The density, volume per atom and minimum direct gap shown here for 14 crystals of two elements were obtained by calculation, with PBE as the method and the unnamed code as the program. The mean atomic mass is not a calculated result. It follows directly from the formula.

```json
[
  {"crystal": "BeO", "structure": "P4_2/mnm", "density (g/cm³)": 2.9, "volume per atom (Å³)": 7.29, "mean atomic mass (u)": 12.5, "minimum direct gap (eV)": 7.1},
  {"crystal": "MgF2", "structure": "P4_2/mnm", "density (g/cm³)": 3.0, "volume per atom (Å³)": 11.38, "mean atomic mass (u)": 20.8, "minimum direct gap (eV)": 6.8},
  {"crystal": "SiO2", "structure": "Pna2_1", "density (g/cm³)": 2.1, "volume per atom (Å³)": 15.47, "mean atomic mass (u)": 20.0, "minimum direct gap (eV)": 5.6},
  {"crystal": "LiC", "structure": "Immm", "density (g/cm³)": 1.3, "volume per atom (Å³)": 11.76, "mean atomic mass (u)": 9.5, "minimum direct gap (eV)": 3.6},
  {"crystal": "BaI2", "structure": "Pnma", "density (g/cm³)": 4.9, "volume per atom (Å³)": 43.99, "mean atomic mass (u)": 130.4, "minimum direct gap (eV)": 3.5},
  {"crystal": "MgO", "structure": "zinc blende", "density (g/cm³)": 2.7, "volume per atom (Å³)": 12.27, "mean atomic mass (u)": 20.2, "minimum direct gap (eV)": 3.5},
  {"crystal": "CeO2", "structure": "rutile", "density (g/cm³)": 5.9, "volume per atom (Å³)": 16.03, "mean atomic mass (u)": 57.4, "minimum direct gap (eV)": 2.0},
  {"crystal": "MgTe", "structure": "NiAs type", "density (g/cm³)": 4.7, "volume per atom (Å³)": 26.69, "mean atomic mass (u)": 76.0, "minimum direct gap (eV)": 1.8},
  {"crystal": "SnI2", "structure": "rutile", "density (g/cm³)": 4.5, "volume per atom (Å³)": 45.49, "mean atomic mass (u)": 124.2, "minimum direct gap (eV)": 1.7},
  {"crystal": "Cs2O", "structure": "P6_3/mmc", "density (g/cm³)": 4.8, "volume per atom (Å³)": 32.48, "mean atomic mass (u)": 93.9, "minimum direct gap (eV)": 1.3},
  {"crystal": "In2Te5", "structure": "I4/m", "density (g/cm³)": 5.6, "volume per atom (Å³)": 36.93, "mean atomic mass (u)": 123.9, "minimum direct gap (eV)": 1.1},
  {"crystal": "MgS2", "structure": "R-3m", "density (g/cm³)": 2.3, "volume per atom (Å³)": 20.98, "mean atomic mass (u)": 29.5, "minimum direct gap (eV)": 1.0},
  {"crystal": "Ga2S3", "structure": "R-3", "density (g/cm³)": 4.0, "volume per atom (Å³)": 19.40, "mean atomic mass (u)": 47.1, "minimum direct gap (eV)": 0.5},
  {"crystal": "CoSb3", "structure": "Im-3", "density (g/cm³)": 7.4, "volume per atom (Å³)": 23.68, "mean atomic mass (u)": 106.1, "minimum direct gap (eV)": 0.2}
]
```

The volume per atom spans from 7.29 Å³ for BeO up to 45.49 Å³ for SnI2. The volume per atom and the mean atomic mass tend to move together. A larger volume per atom usually comes with a higher mean atomic mass, but not in every case. The tendency does not always hold. For SiO2 the volume per atom is 15.47 Å³, for MgF2 it is 11.38 Å³. The mean atomic mass of SiO2 is 20.0 u, which is lower than the 20.8 u of MgF2.

Volumes calculated with PBE tend to be slightly larger than measured ones, which makes the densities slightly too low.